### Band gaps for a set of crystals of three elements

The table lists the band gaps of 11 crystals of three elements, calculated with PW91 in ABINIT 10.8.3. Prior to these calculations, the crystal structures were relaxed with PBEsol. Values of the mean atomic mass were obtained from the formula, not from the calculations.

| crystal | band gap (eV) | mean atomic mass (u) |
|---|---|---|
| ZnPbTe2 (P-4m2) | 0.22 | 131.9 |
| CsPbF3 (cubic perovskite) | 2.75 | 79.4 |
| SiGeO4 (F-43m) | 4.29 | 27.5 |
| SiGeO4 (Cmmm) | 3.06 | 27.5 |
| PbTiO3 (P4mm) | 1.75 | 60.6 |
| Hg2SeS (P3m1) | 0.00 | 128.1 |
| Cd3Te2Se (P-3m1) | 0.00 | 111.9 |
| SnPbO3 (P4mm) | 1.24 | 74.8 |
| ZrHfSe4 (P-4m2) | 0.28 | 97.6 |
| Li8PbO6 (R-3) | 2.56 | 23.9 |
| YScN2 (P3m1) | 0.00 | 40.5 |

The mean band gap is 2.58 eV over the 5 entries that contain oxygen and 0.54 eV over all other entries. With some exceptions, the crystals with a larger band gap are those with a lower mean atomic mass. One deviation concerns CsPbF3 and YScN2: with 2.75 eV against 0.00 eV, CsPbF3 has the larger band gap, yet its mean atomic mass, 79.4 u, is higher than the 40.5 u of YScN2.